This table gives calculated mean nearest-neighbour distance, surface energy and minimum direct gap for 7 films with (11-20) faces. All values come from r2SCAN calculations that we run in the unnamed code.

\begin{tabular}{lrrrrr}
\hline
crystal & crystal structure & film & mean nearest-neighbour distance (Å) & surface energy (J/m²) & minimum direct gap (eV) \\
\hline
CaSb2O6(11-20) & P-31m & 10.6 Å & 1.99 & 1.5 & 2.509 \\
GaInAs2(11-20) & P3m1 & 8.3 Å & 2.50 & 0.5 & 1.583 \\
MgS2(11-20) & R-3m & 15.9 Å & 2.24 & 0.7 & 1.516 \\
AlIn4Sb3As2(11-20) & R3m & 9.0 Å & 2.66 & 0.5 & 1.135 \\
In2O3(11-20) & R-3c & 11.0 Å & 2.10 & 1.5 & 1.059 \\
Li2SnN2(11-20) & P-3m1 & 4.9 Å & 2.07 & 1.7 & 0.768 \\
Al2Ga3SbP4(11-20) & R3m & 5.9 Å & 2.37 & 0.8 & 0.437 \\
\hline
\end{tabular}

- The largest mean nearest-neighbour distance we find is that of AlIn4Sb3As2(11-20), 2.66 Å, and the smallest mean nearest-neighbour distance is that of CaSb2O6(11-20), 1.99 Å.
- Crystals with a higher surface energy tend to have a smaller mean nearest-neighbour distance.
- Li2SnN2(11-20) does not follow this trend. Its surface energy is higher than that of CaSb2O6(11-20) (1.7 J/m² against 1.5 J/m²), but its mean nearest-neighbour distance is larger (2.07 Å against 1.99 Å).